## Crystals of space group C2/m that contain oxygen: lattice parameter b, shear modulus and lattice parameter c

Below are the lattice parameter b, shear modulus and lattice parameter c of 7 crystals of space group C2/m that contain oxygen. They were calculated with VASP, using LDA.

\begin{tabular}{lrrr}
\hline
crystal & b (Å) & shear modulus (GPa) & c (Å) \\
\hline
MgP2O6 & 3.482 & 52.5 & 5.9620 \\
Mg3Zn2O5 & 2.964 & 108.1 & 7.2430 \\
MgSiO3 & 2.883 & 91.8 & 5.5686 \\
Li3AlGa2O6 & 2.849 & 96.5 & 8.1093 \\
AlInO3 & 3.027 & 49.1 & 6.4945 \\
ZnSnO3 & 3.216 & 48.7 & 5.9843 \\
ScInCu2O4 & 3.223 & 40.1 & 5.6094 \\
\hline
\end{tabular}

At 108.1 GPa, Mg3Zn2O5 showed the highest shear modulus of the table. ScInCu2O4 showed the lowest shear modulus, at 40.1 GPa. Crystals with a higher shear modulus mostly had a smaller lattice parameter b. MgP2O6 and ZnSnO3 did not follow this tendency. MgP2O6 had the higher shear modulus of the two (52.5 GPa against 48.7 GPa), but its lattice parameter b of 3.482 Å was larger than the 3.216 Å of ZnSnO3. The mean shear modulus was 84.1 GPa for the 3 crystals that contain magnesium, and 58.6 GPa for the rest.